Table of band gap and electron affinity for films that contain gallium

I calculated the band gap and electron affinity of 12 films that contain gallium with HSE06@PBE, using GPAW 26.7.0, and put the results in the table below. Before these calculations, the geometries had already been relaxed with PBE.

<table>
<tr><th>crystal</th><th>crystal structure</th><th>film</th><th>band gap (eV)</th><th>electron affinity (eV)</th></tr>
<tr><td>AlGaO3(100)</td><td>C2/m</td><td>5.9 Å</td><td>4.704</td><td>3.479</td></tr>
<tr><td>Ga2O3(0001)</td><td>R-3c</td><td>9.1 Å</td><td>4.265</td><td>3.901</td></tr>
<tr><td>YAlGaN3(100)</td><td>P2_1</td><td>15.3 Å</td><td>3.046</td><td>1.565</td></tr>
<tr><td>GaInP2(100)</td><td>Pmn2_1</td><td>4.0 Å</td><td>2.725</td><td>3.426</td></tr>
<tr><td>GaP(110)</td><td>zinc blende</td><td>3.9 Å</td><td>2.632</td><td>3.441</td></tr>
<tr><td>Al2Ga3As3P2(100)</td><td>Imm2</td><td>4.0 Å</td><td>2.567</td><td>3.417</td></tr>
<tr><td>AlGaIn2P4(11-20)</td><td>P3m1</td><td>8.1 Å</td><td>2.437</td><td>3.497</td></tr>
<tr><td>Ga3InN4(010)</td><td>Cm</td><td>8.3 Å</td><td>2.102</td><td>4.290</td></tr>
<tr><td>Ga2InN3(100)</td><td>Cmc2_1</td><td>5.0 Å</td><td>2.098</td><td>4.632</td></tr>
<tr><td>AlGaInAs3(010)</td><td>–</td><td>10 Å, As at the surface</td><td>1.427</td><td>3.900</td></tr>
<tr><td>Ga5SbP4(100)</td><td>Imm2</td><td>6.0 Å</td><td>0.995</td><td>4.627</td></tr>
<tr><td>AlGa2As3(010)</td><td>Imm2</td><td>6.1 Å</td><td>0.967</td><td>4.655</td></tr>
</table>

Of all the entries, AlGaO3(100) comes out with the largest band gap (4.704 eV), while the smallest band gap belongs to AlGa2As3(010) (0.967 eV). As a rough trend, the entries with a larger electron affinity have a smaller band gap. I'd point to Ga2O3(0001) and Al2Ga3As3P2(100) as one exception. The electron affinity is 3.901 eV for Ga2O3(0001) and 3.417 eV for Al2Ga3As3P2(100), while the band gap is 4.265 eV for Ga2O3(0001) and 2.567 eV for Al2Ga3As3P2(100), so the band gap of Ga2O3(0001) is larger despite its larger electron affinity. The electron affinity of Ga2O3(0001) (3.901 eV) is very close to that of AlGaInAs3(010) (3.900 eV). Their band gap is not: I get 4.265 eV and 1.427 eV. Taking only the 3 crystals that contain arsenic, the average band gap is 1.654 eV. The remaining crystals average 2.778 eV.